For 10 point defects in crystals that contain fluorine, the maximum gap near the Fermi level and maximum atomic spin moment listed here come from calculations with WC, carried out in GPAW. The structures themselves were not optimized in this step but had already been relaxed with PBEsol.

| crystal | crystal structure | defect | max. gap near the Fermi level (eV) | max. spin moment of an atom (μB) |
|---|---|---|---|---|
| NaAsF6 | R-3 | Si-doped, cell of 32 atoms | 5.0 | 0.1 |
| Mg3CdF8 | Cmmm | Mg vacancy (site 2 of 2), cell of 23 atoms | 5.2 | 0.3 |
| CdPtF6 | R-3 | Au-doped, cell of 32 atoms | 1.4 | 0.5 |
| LuYF6 | P2/m | Hf-doped, cell of 32 atoms | 6.2 | 0.6 |
| LiF | rock salt | Pd-doped, cell of 54 atoms | 2.8 | 0.8 |
| Mg3NiF8 | P2/m | 6.25% O | 2.4 | 1.8 |
| CrF3 | R-3c | 25% Zn | 1.5 | 2.5 |
| LiVF3 | R3c | 12.5% Ti | 0.6 | 2.6 |
| CaF2 | fluorite | Co-doped, cell of 24 atoms | 2.2 | 2.6 |
| Rb2MnF4 | I4/mmm | Au-doped, cell of 28 atoms | 1.0 | 4.4 |

- At one end of the range stands Hf-doped LuYF6, whose maximum gap near the Fermi level of 6.2 eV is the largest here. At the other end is LiVF3 with 12.5% Ti, with 0.6 eV.
- Broadly speaking, a larger maximum atomic spin moment goes hand in hand with a smaller maximum gap near the Fermi level in this table.
- The trend does not always hold. Mg3NiF8 with 6.25% O has a larger maximum atomic spin moment than Au-doped CdPtF6 (1.8 μB against 0.5 μB), yet its maximum gap near the Fermi level is larger: 2.4 eV compared with 1.4 eV.
- Also at odds with the trend are Hf-doped LuYF6 and Si-doped NaAsF6. The maximum atomic spin moment of Hf-doped LuYF6 is larger (0.6 μB against 0.1 μB for Si-doped NaAsF6), and yet Si-doped NaAsF6 shows a maximum gap near the Fermi level of 5.0 eV while that of Hf-doped LuYF6 is 6.2 eV, so it is Hf-doped LuYF6 whose maximum gap near the Fermi level is larger.